**Calculated elastic constant C13 and density for crystals that contain silicon**

This page lists the elastic constant C13 and density of 7 crystals that contain silicon. I calculated all values with PBEsol in Quantum ESPRESSO.

\begin{tabular}{lrr}
\hline
crystal & C13 (GPa) & density (g/cm³) \\
\hline
SiGeSn2O8 (I-4m2) & 139.0 & 5.8 \\
SiGe2Pb (P-4m2) & 40.4 & 6.1 \\
NaAlSi (P4/nmm) & 19.6 & 2.1 \\
SiGe9 (I-4m2) & 45.6 & 5.0 \\
Si4SnC5 (P3m1) & 62.6 & 4.2 \\
Ti2Pt2SiGe (P-4m2) & 144.1 & 9.6 \\
SiGe (wurtzite) & 28.6 & 3.9 \\
\hline
\end{tabular}

As a rule, the higher the elastic constant C13, the higher the density, although the trend is not strict. One case against the trend: for Si4SnC5 the elastic constant C13 is 62.6 GPa and the density is 4.2 g/cm³, for SiGe2Pb the elastic constant C13 is 40.4 GPa and the density is 6.1 g/cm³. The higher elastic constant C13 here comes with the lower density. Density ranges from 2.1 g/cm³ for NaAlSi up to 9.6 g/cm³ for Ti2Pt2SiGe.